Below are 18 crystals that contain aluminium with their volume per atom, Poisson's ratio, shear modulus and transverse speed of sound. The values come from GFN1-xTB calculations in tblite.

| crystal | structure | volume per atom (Å³) | Poisson's ratio | shear modulus (GPa) | transverse speed of sound (km/s) |
|---|---|---|---|---|---|
| AlGa4InAs6 | P3m1 | 23.708 | 0.3128 | 26 | 2.25 |
| Al2Ga2SbAs2P | Aem2 | 23.490 | 0.3177 | 27 | 2.47 |
| AlAs | wurtzite | 21.690 | 0.3201 | 27 | 2.65 |
| GaAl3As4 | P-43m | 22.226 | 0.3091 | 28 | 2.59 |
| Al7As6P | R3 | 21.599 | 0.3120 | 29 | 2.82 |
| AlGa2In3P6 | P3m1 | 24.026 | 0.3101 | 30 | 2.75 |
| AlInP2 | I-42d | 23.743 | 0.3082 | 31 | 2.94 |
| AlGa3InAs3P2 | Cm | 23.217 | 0.2947 | 31 | 2.60 |
| AlGaIn2P4 | Pm | 23.878 | 0.3096 | 31 | 2.83 |
| AlGa2As2P | I-4m2 | 22.674 | 0.2877 | 32 | 2.72 |
| Al4SbP3 | Amm2 | 22.073 | 0.3044 | 32 | 3.26 |
| Al8As5P3 | P2 | 21.486 | 0.2963 | 32 | 3.13 |
| Al2AsP | P3m1 | 21.448 | 0.2925 | 33 | 3.26 |
| Al4Ga3InAs2P6 | Cm | 22.356 | 0.2927 | 33 | 3.04 |
| Al2GaAsP2 | I-4m2 | 21.791 | 0.2825 | 35 | 3.24 |
| Al8GaInP10 | Cm | 22.048 | 0.2846 | 35 | 3.61 |
| Al2Ga3InP6 | Cm | 22.564 | 0.2803 | 36 | 3.24 |
| Al2AsP | Pmmn | 16.798 | 0.3076 | 39 | 3.14 |

The highest shear modulus belongs to Al2AsP (Pmmn) (39 GPa) and the lowest to AlGa4InAs6 (26 GPa). There is a general tendency for the Poisson's ratio to decrease as the shear modulus increases. Compare Al2AsP (Pmmn) with AlGa2As2P: the shear modulus is 39 GPa and 32 GPa respectively, so Al2AsP (Pmmn) has the higher shear modulus, yet its Poisson's ratio is higher (0.3076 against 0.2877). Averaged over the 15 crystals that contain phosphorus, the shear modulus is 32 GPa, against 27 GPa for the rest.